## Volume per atom and formation energy across crystals that contain gallium

For 12 crystals that contain gallium we now have volume per atom and formation energy, calculated at the vdW-DF-C09 level in SIESTA. They are all in the table.

| crystal | structure | volume per atom (Å³) | formation energy (eV/atom) |
|---|---|---|---|
| ScGaCu2O4 | P-3m1 | 11.842 | -2.006 |
| LuYGa2In4 | Pmm2 | 22.039 | -0.450 |
| GaIn4N5 | I-4 | 14.963 | -0.283 |
| ScGaCu2O4 | P2/m | 11.892 | -1.974 |
| YSc2Ga2N5 | I4mm | 11.573 | -1.493 |
| Ga6AsP5 | P3m1 | 21.106 | -0.352 |
| Ga2In3N5 | Cm | 14.065 | -0.383 |
| ZrGaIn7Se7 | P3m1 | 27.796 | -0.393 |
| Al2GaP2N | P3m1 | 17.263 | -0.556 |
| GaIn3Sb2As2 | R3m | 30.683 | -0.108 |
| Ga2Te5 | I4/m | 30.749 | -0.217 |
| AlGaIn2Se6 | P-6m2 | 24.831 | -0.508 |

There is a general tendency for a larger volume per atom to come with a higher formation energy. AlGaIn2Se6 and GaIn4N5 don't fit this. The volume per atom of AlGaIn2Se6 is larger (24.831 Å³ vs. 14.963 Å³), but its formation energy of -0.508 eV/atom is lower than the -0.283 eV/atom of GaIn4N5. LuYGa2In4 also goes against the trend when compared with Ga2In3N5. It has the larger volume per atom, 22.039 Å³ to 14.065 Å³, and still its formation energy of -0.450 eV/atom is lower than the -0.383 eV/atom found for Ga2In3N5.